Films with (11-20) faces that contain carbon, with surface energy and work function

Calculated surface energy and work function are tabulated for 15 films with (11-20) faces that contain carbon. Calculations were done with PBEsol in Quantum ESPRESSO.

```
crystal,crystal structure,film,surface energy (J/m²),work function (eV)
Ta2C(11-20),CdI2 type,4.6 Å,3.7,3.733
NbWC(11-20),P3m1,4.6 Å,3.5,3.756
TiMoC(11-20),P3m1,7.5 Å,3.3,3.600
ZrNbCN(11-20),P3m1,4.7 Å,3.2,3.638
ZrTiC(11-20),R3m,8.0 Å,2.8,3.004
Ti2CS(11-20),P6_3/mmc,4.7 Å,2.5,3.893
TaNbC2(11-20),P-6m2,5.5 Å,2.3,4.111
WSiC2(11-20),R3m,7.7 Å,2.2,4.701
Nb2CS(11-20),P6_3/mmc,4.9 Å,2.1,3.954
ZnSiCS(11-20),R3m,4.9 Å,1.3,4.639
NbSiGeC(11-20),P3m1,7.3 Å,1.1,3.886
Si5Ge4C(11-20),R3m,5.6 Å,0.8,4.703
Si4Ge2SnC3(11-20),P3m1,6.9 Å,0.8,4.339
Si2GeC(11-20),R3m,10.0 Å,0.6,4.480
Ge3C(11-20),P3m1,9.0 Å,0.5,4.488
```

The largest work function is found for Si5Ge4C(11-20) (4.703 eV), the smallest for ZrTiC(11-20) (3.004 eV). Where the work function is larger, the surface energy is usually lower. Compare WSiC2(11-20) (work function 4.701 eV, surface energy 2.2 J/m²) with Si4Ge2SnC3(11-20) (work function 4.339 eV, surface energy 0.8 J/m²). WSiC2(11-20) has the larger work function, yet the higher surface energy. One more exception concerns Ta2C(11-20) and ZrTiC(11-20). The work function is larger for Ta2C(11-20) (3.733 eV) than for ZrTiC(11-20) (3.004 eV), while the surface energy of Ta2C(11-20) (3.7 J/m²) is higher than that of ZrTiC(11-20) (2.8 J/m²). The work function of WSiC2(11-20) (4.701 eV) is close to that of Si5Ge4C(11-20) (4.703 eV). Their surface energy, however, is 2.2 J/m² and 0.8 J/m² respectively. A mean work function of 3.499 eV is found for the 3 crystals that contain titanium, against 4.202 eV for the rest.